# Computed density, band gap, maximum zone-centre phonon frequency without LO shift and volume per atom of crystals with the zinc-blende structure

We calculated the density, band gap, maximum zone-centre phonon frequency without LO shift and volume per atom of 7 crystals with the zinc-blende structure. The method was revTPSS, and the program was VASP 6.6.1. The results are in the table.

```
crystal	density (g/cm³)	band gap (eV)	max. phonon at Γ, no LO shift (cm⁻¹)	volume per atom (Å³)
GePb	7.18	0.00	178.6	32.3
PtGe	10.35	0.00	233.9	21.5
InAs	5.50	0.00	204.7	28.7
InSb	5.60	0.00	170.9	35.1
TiGe	4.13	0.15	257.0	24.2
SiGe	3.88	0.52	409.3	21.5
AlSb	4.18	1.23	311.1	29.5
```

A higher maximum zone-centre phonon frequency without LO shift generally went with a larger band gap. This was a tendency, not a strict rule. The tendency failed for SiGe and AlSb. SiGe had a higher maximum zone-centre phonon frequency without LO shift (409.3 cm⁻¹ against 311.1 cm⁻¹). But its band gap of 0.52 eV was smaller than the 1.23 eV of AlSb. Of all the crystals, SiGe reached the highest maximum zone-centre phonon frequency without LO shift: 409.3 cm⁻¹. InSb had the lowest maximum zone-centre phonon frequency without LO shift: 170.9 cm⁻¹.